## Crystals that contain lanthanum: volume per atom and density

This page collects the calculated volume per atom and density of 13 crystals that contain lanthanum, obtained with PET-OMat-S in UPET 0.3.1. Unlike the other columns, the mean atomic mass is taken from the formula. Some of these crystals exist only on paper, and calculations like these cannot tell whether all of them can be made.

| crystal | volume per atom (Å³) | mean atomic mass (u) | density (g/cm³) |
|---|---|---|---|
| LaV2AgO6 (P4/mmm) | 11.78 | 44 | 6.3 |
| LaLuAl2O6 (P4/mmm) | 10.50 | 46 | 7.3 |
| LaFeO3 (P3m1) | 14.16 | 49 | 5.7 |
| La2TeO6 (R-3) | 15.16 | 56 | 6.1 |
| LaTaO4 (P-4m2) | 12.73 | 64 | 8.3 |
| La2S3 (P-3m1) | 26.88 | 75 | 4.6 |
| LaMn2Ge2 (I4/mmm) | 18.25 | 79 | 7.2 |
| NaLaSe2 (R-3m) | 28.97 | 80 | 4.6 |
| LaMnSbO (P4/nmm) | 22.94 | 83 | 6.0 |
| LaCeBr6 (P-6) | 32.03 | 95 | 4.9 |
| LaNiHgSi (Cmmm) | 20.80 | 107 | 8.5 |
| LaCeRu4 (F-43m) | 18.52 | 114 | 10.2 |
| LaIr2As2 (P4/nmm) | 19.00 | 135 | 11.8 |

Where the mean atomic mass is higher, the volume per atom is usually larger too. LaCeRu4 goes against this: its mean atomic mass is higher than that of La2S3 (114 u against 75 u), yet its volume per atom is smaller (18.52 Å³ against 26.88 Å³). A further exception: with 135 u against 80 u, LaIr2As2 has a higher mean atomic mass than NaLaSe2, yet a smaller volume per atom (19.00 Å³ against 28.97 Å³). The volume per atom averages 14.54 Å³ among the 6 crystals that contain oxygen and 23.49 Å³ among the rest. LaMn2Ge2 (79 u) and NaLaSe2 (80 u) hardly differ in mean atomic mass, but their volume per atom is 18.25 Å³ and 28.97 Å³. LaCeBr6 tops the table in volume per atom with 32.03 Å³, while LaLuAl2O6 is at the bottom with 10.50 Å³.